## Gap between filled and empty levels and maximum atomic spin moment of point defects in crystals that contain phosphorus

All values in the table are calculated. They cover the gap between filled and empty levels and maximum atomic spin moment of 13 point defects in crystals that contain phosphorus and come from HSE06 runs in VASP. Relaxation of the structures had been done with PBE ahead of these runs.

\begin{tabular}{lrrrr}
\hline
crystal & crystal structure & defect & gap between filled and empty levels (eV) & max. spin moment of an atom (μB) \\
\hline
Al4As3P & Amm2 & As vacancy (site 2 of 2), cell of 31 atoms & 0.24 & 0.073 \\
Al4SbAsP2 & Pm & 12.5\% Si & 0.00 & 0.153 \\
Al4P3N & P-43m & Ge-doped, cell of 32 atoms & 0.57 & 0.282 \\
Ga5InP6 & Cm & Ga vacancy (site 4 of 5), cell of 23 atoms & 0.00 & 0.189 \\
Pt3PO4F3 & R3 & 25\% N & 0.00 & 0.261 \\
Al4AsP3 & Amm2 & As vacancy, −1\% biaxial strain in the (001) plane, cell of 31 atoms & 0.34 & 0.076 \\
Al2Ga3As3P2 & Imm2 & 16.7\% Fe & 0.68 & 3.734 \\
GaInP2 & Cm & P interstitial, cell of 37 atoms & 0.65 & 0.158 \\
InAgPCl & Cm & 11.1\% Mg, +4.5\% biaxial strain in the (10-10) plane & 0.00 & 0.114 \\
AlP & zinc blende & Zn-doped, cell of 54 atoms & 0.00 & 0.059 \\
Ca3PI3 & Pm-3m & I vacancy, cell of 27 atoms & 1.13 & 0.054 \\
Mg2ZnAsP & P3m1 & P vacancy, cell of 29 atoms & 0.00 & 0.056 \\
Cs2Na2PBr & P4mm & 25\% Pb & 0.69 & 0.126 \\
\hline
\end{tabular}

The values give no clear sign that maximum atomic spin moment and gap between filled and empty levels are connected in this set.